Calculated mean nearest-neighbour distance and surface energy of films with (11-20) faces

For 9 films with (11-20) faces, the mean nearest-neighbour distance and surface energy were computed with MACE-MPA-0. The program used was MACE 0.3.16. The table summarises the results.

| crystal | crystal structure | film | mean nearest-neighbour distance (Å) | surface energy (J/m²) |
|---|---|---|---|---|
| TiV2C2(11-20) | R-3m | 8.8 Å | 2.007 | 2.899 |
| TaNbN(11-20) | P3m1 | 4.7 Å | 2.049 | 2.376 |
| LiTaO3(11-20) | R3c | 7.8 Å | 1.911 | 1.219 |
| SrCeO3(11-20) | P3m1 | 7.7 Å | 2.214 | 0.759 |
| CdSiN2(11-20) | R3m | 4.8 Å | 1.819 | 0.703 |
| CuAuSn2(11-20) | P-6m2 | 4.3 Å | 2.642 | 0.574 |
| Ga2In3As5(11-20) | R3m | 6.3 Å | 2.536 | 0.476 |
| Na6BiSb(11-20) | P-6m2 | 10.9 Å | 3.124 | 0.301 |
| Hg2TeS(11-20) | R3m | 8.8 Å | 2.610 | 0.057 |

In most cases, a crystal whose mean nearest-neighbour distance is larger has a surface energy that is lower. The tendency does not hold for every pair. Compare TaNbN(11-20) and CdSiN2(11-20): TaNbN(11-20) has the larger mean nearest-neighbour distance (2.049 Å against 1.819 Å), while its surface energy is higher (2.376 J/m² against 0.703 J/m²).